## Calculated band gaps of crystals of space group Cmcm that contain oxygen

The table below lists the band gaps of 7 crystals of space group Cmcm that contain oxygen, as calculated with RPBE in GPAW 26.7.0. The crystal structures used here had previously been relaxed with PBEsol. The column of mean atomic masses is derived from the formulas and not from the calculations.

<table>
<tr><th>crystal</th><th>band gap (eV)</th><th>mean atomic mass (u)</th></tr>
<tr><td>CdAgAsO4</td><td>0.29</td><td>51.31</td></tr>
<tr><td>Sb2O5</td><td>0.47</td><td>46.22</td></tr>
<tr><td>CdAgPO4</td><td>1.14</td><td>45.04</td></tr>
<tr><td>Nb2O5</td><td>2.48</td><td>37.97</td></tr>
<tr><td>Ga2O3</td><td>1.52</td><td>37.49</td></tr>
<tr><td>CaAgPO4</td><td>2.17</td><td>34.70</td></tr>
<tr><td>SrLi2Nb2O7</td><td>1.85</td><td>33.28</td></tr>
</table>

The largest band gap in the table belongs to Nb2O5 (2.48 eV), the smallest to CdAgAsO4 (0.29 eV). The mean atomic mass and the band gap tend to move in opposite directions: where the mean atomic mass is higher, the band gap is mostly smaller. The tendency does not hold in every case. Compare Nb2O5 and SrLi2Nb2O7: the former has the higher mean atomic mass (37.97 u against 33.28 u), but its band gap is larger (2.48 eV against 1.85 eV). For Nb2O5 and Ga2O3, the mean atomic masses are nearly equal (37.97 u, 37.49 u), whereas the band gaps, 2.48 eV and 1.52 eV, differ markedly.

Measured band gaps are usually larger than those calculated with RPBE.